### Crystals of three elements: mean nearest-neighbour distance and Poisson's ratio

This table shows the mean nearest-neighbour distance and Poisson's ratio of 12 crystals of three elements. None of the values is measured: all were calculated in GPAW 26.7.0 with PBEsol.

| crystal | structure | mean nearest-neighbour distance (Å) | Poisson's ratio |
|---|---|---|---|
| ZrTa3C4 | Pm-3m | 2.25 | 0.211 |
| SrGeO3 | cubic perovskite | 2.06 | 0.214 |
| Si10GeSn | Pm | 2.38 | 0.234 |
| RbLuTe2 | R-3m | 3.16 | 0.247 |
| TaNbTe8 | P422 | 2.86 | 0.271 |
| ZrSnS4 | I-4 | 2.41 | 0.272 |
| AlIn3Sb4 | P3m1 | 2.75 | 0.287 |
| AlGaRu2 | P4/mmm | 2.59 | 0.291 |
| CsZnBr3 | P6_3/mmc | 2.83 | 0.316 |
| GaCuS2 | I-42d | 2.28 | 0.319 |
| Cd2TeSe | P3m1 | 2.67 | 0.360 |
| InAgO2 | R-3m | 2.09 | 0.382 |

No clear connection between the Poisson's ratio and the mean nearest-neighbour distance can be seen among the crystals listed.